**Computed density and volume per atom for a set of crystals of space group P4/mmm**

This table collects the density and volume per atom of 10 crystals of space group P4/mmm. The values come from PBEsol calculations carried out in VASP. The mean atomic mass follows directly from each formula and is not a calculated quantity.

| crystal | mean atomic mass (u) | density (g/cm³) | volume per atom (Å³) |
|---|---|---|---|
| RbNaH2 | 28 | 2.20 | 20.86 |
| SrSc2ZrO6 | 36 | 4.86 | 12.48 |
| Al2NiCu | 44 | 5.96 | 12.27 |
| BaAlS2F | 49 | 4.39 | 18.72 |
| K2TaBiO6 | 56 | 6.87 | 13.64 |
| SrAgO2 | 57 | 6.49 | 14.55 |
| ZrGa5Co | 71 | 7.57 | 15.63 |
| Ti3Pd5 | 84 | 9.34 | 15.02 |
| CoNiPd6 | 95 | 11.50 | 13.65 |
| CdHg2SnTe4 | 143 | 8.48 | 27.97 |

Where the mean atomic mass is higher, the density is mostly higher too. BaAlS2F and SrSc2ZrO6 depart from this. BaAlS2F has the higher mean atomic mass (49 u against 36 u), yet its density is lower (4.39 g/cm³ against 4.86 g/cm³).

Density is the mean atomic mass over the volume per atom. The atoms of BaAlS2F are heavier, but its volume per atom, 18.72 Å³, exceeds that of SrSc2ZrO6, 12.48 Å³, by enough to make BaAlS2F the less dense crystal. No crystal in the table exceeds the density of CoNiPd6, which is 11.50 g/cm³. None falls below that of RbNaH2, which is 2.20 g/cm³.